## Calculated volume per atom and formation energy of crystals that contain arsenic

For 20 crystals that contain arsenic, the volume per atom and formation energy were calculated with PBEsol in VASP and are given in the table.

| crystal | structure | volume per atom (Å³) | formation energy (eV/atom) |
|---|---|---|---|
| SrCd2As2 | R-3m | 25.73 | -0.43 |
| Ga2In2As3N | Fmm2 | 21.69 | -0.16 |
| Sc2ZrAs2S2 | Pmmm | 20.67 | -1.37 |
| SrSiAs | R3 | 25.22 | -0.47 |
| Ga2AsP | Pmc2_1 | 21.31 | -0.35 |
| LaZn2AlAs | P4/nmm | 19.80 | -0.47 |
| K2Li2AsBr | R3m | 32.60 | -0.74 |
| PdPtAs4 | P2_1/c | 17.86 | -0.45 |
| FeMoAsP | P3m1 | 13.67 | -0.43 |
| BiAs | wurtzite | 33.55 | 0.14 |
| AlIn3As4 | R3m | 26.84 | -0.24 |
| GaIn3Sb2As2 | P-4m2 | 29.89 | -0.12 |
| MgZnSn2As4 | Ama2 | 26.34 | -0.17 |
| Al3As2P | Cc | 22.06 | -0.48 |
| Ge6BiAs | R3m | 20.78 | 0.24 |
| Al3GaSbAs3 | Ima2 | 24.39 | -0.30 |
| Ga8Sb3As4N | P3m1 | 23.37 | -0.09 |
| NiAsTe | Immm | 18.10 | -0.04 |
| Ga2In4As3P3 | Cm | 24.88 | -0.22 |
| AlIn2As3 | Cmc2_1 | 26.24 | -0.27 |

Sorting by volume per atom gives no recognisable order in formation energy. Volume per atom ranges from 13.67 Å³ for FeMoAsP to 33.55 Å³ for BiAs. Nearly equal volume per atom does not mean nearly equal formation energy. For Sc2ZrAs2S2 and Ge6BiAs the volume per atom is 20.67 Å³ and 20.78 Å³, the formation energy -1.37 eV/atom and 0.24 eV/atom.